This brief covers 17 point defects in crystals that contain sulfur. The change in volume per atom and distance to the site's neighbours in the table come from my LDA calculations in VASP.

| crystal | crystal structure | defect | change in volume (%) | mean distance to neighbours (Å) |
|---|---|---|---|---|
| BeCdSeS | R3m | N-doped, cell of 28 atoms | -3.43 | 1.577 |
| K2PtS2 | Immm | Fe-doped, cell of 35 atoms | -0.50 | 2.226 |
| Ag3SbS3 | R3c | Si-doped, cell of 28 atoms | -2.88 | 2.250 |
| Zn5CdTe3S3 | P3m1 | P-doped, cell of 36 atoms | -2.75 | 2.292 |
| CdS | wurtzite | 25% Mn | -4.15 | 2.392 |
| ZnAlInS4 | I-4 | Ge-doped, cell of 35 atoms | -0.62 | 2.399 |
| NbMo3S8 | Pmm2 | 12.5% P | -1.18 | 2.402 |
| WMoS4 | P-3m1 | 4.17% Cl | -0.45 | 2.482 |
| SnS2 | P6_3mc | 12.5% Hf | 0.03 | 2.540 |
| KMo3S3 | P6_3/m | 16.7% W | 0.30 | 2.599 |
| ZnHgS2 | P3m1 | 12.5% Sb | 3.72 | 2.618 |
| Sn2SeS3 | R-3m | 25% Sb | 0.09 | 2.620 |
| HgPbTeS | R3m | Zn-doped, cell of 32 atoms | -1.37 | 2.621 |
| Mo4Te2SeS5 | P3m1 | 25% Bi | 7.62 | 2.693 |
| ZnCdSeS | Cm | 12.5% Tl, +1.5% biaxial strain in the (11-20) plane | 0.68 | 2.730 |
| Sn4Se3S5 | P3m1 | 25% Bi | 1.83 | 2.818 |
| TaPbS2 | P6_3/mmc | In-doped, cell of 32 atoms | -0.31 | 2.854 |

As a rule, the change in volume per atom is larger where the distance to the site's neighbours is larger, with some exceptions. I note an exception in In-doped TaPbS2 and ZnHgS2 with 12.5% Sb. The distance to the site's neighbours is 2.854 Å for In-doped TaPbS2 and 2.618 Å for ZnHgS2 with 12.5% Sb, and the change in volume per atom is -0.31 % and 3.72 %, so the change in volume per atom of In-doped TaPbS2 is smaller. Zn-doped HgPbTeS compared with WMoS4 with 4.17% Cl is a further case. Its distance to the site's neighbours is larger (2.621 Å vs. 2.482 Å), and its change in volume per atom is nevertheless smaller (-1.37 % vs. -0.45 %). Averaged over the 4 crystals that contain cadmium, the change in volume per atom is -2.41 %, against 0.48 % for the rest.